Listed below are the volume per atom and density of 6 crystals with the hcp structure. All values were calculated at the BLYP level, with VASP 6.6.1 used throughout.

```
crystal  volume per atom (Å³)  density (g/cm³)
La                       40.6             5.68
Y                        33.7             4.38
Se                       24.8             5.28
Hf                       23.1            12.84
Nb                       19.4             7.94
Fe                       10.6             8.74
```

Crystals with a larger volume per atom tend to have a lower density. La goes against this: its volume per atom is larger than that of Y (40.6 Å³ against 33.7 Å³), yet its density is higher (5.68 g/cm³ against 4.38 g/cm³). That La is denser than Y while occupying more volume per atom is accounted for by the mean atomic mass alone. It is 138.91 u for La and 88.91 u for Y, and density is this mass divided by the volume per atom.